Here we collect calculated minimum optical phonon frequency, maximum zone-centre phonon frequency without LO shift and formation energy for 8 crystals of space group P2/m. The calculations used PBEsol and were run in VASP.

| crystal | min. optical phonon at Γ (cm⁻¹) | max. phonon at Γ, no LO shift (cm⁻¹) | formation energy (eV/atom) |
|---|---|---|---|
| FeRuS4 | 183 | 479.5 | -0.6647 |
| LuSc2InN4 | 109 | 609.9 | -1.4618 |
| Ni5Pd | 103 | 306.8 | 0.0435 |
| BaSrSb4O12 | 61 | 665.1 | -2.0034 |
| NaMgHCl2 | 50 | 1662.1 | -1.2975 |
| CaScBiTe2Se2 | 47 | 226.0 | -1.0968 |
| Pb2SeS | 33 | 208.1 | -0.5419 |
| GeBiTe2 | -91 | 121.0 | -0.0192 |

Looking at the formation energy column, the largest value is 0.0435 eV/atom for Ni5Pd and the smallest is -2.0034 eV/atom for BaSrSb4O12. The formation energy and the maximum zone-centre phonon frequency without LO shift tend to move in opposite directions here: a higher formation energy usually comes with a lower maximum zone-centre phonon frequency without LO shift. Ni5Pd and Pb2SeS go against this trend. Ni5Pd has the higher formation energy of the two (0.0435 eV/atom against -0.5419 eV/atom), yet its maximum zone-centre phonon frequency without LO shift (306.8 cm⁻¹) is higher than that of Pb2SeS (208.1 cm⁻¹). When a negative frequency appears in the phonon table, it should not be taken literally. It marks an imaginary frequency, and that in turn means the structure is not stable as it stands.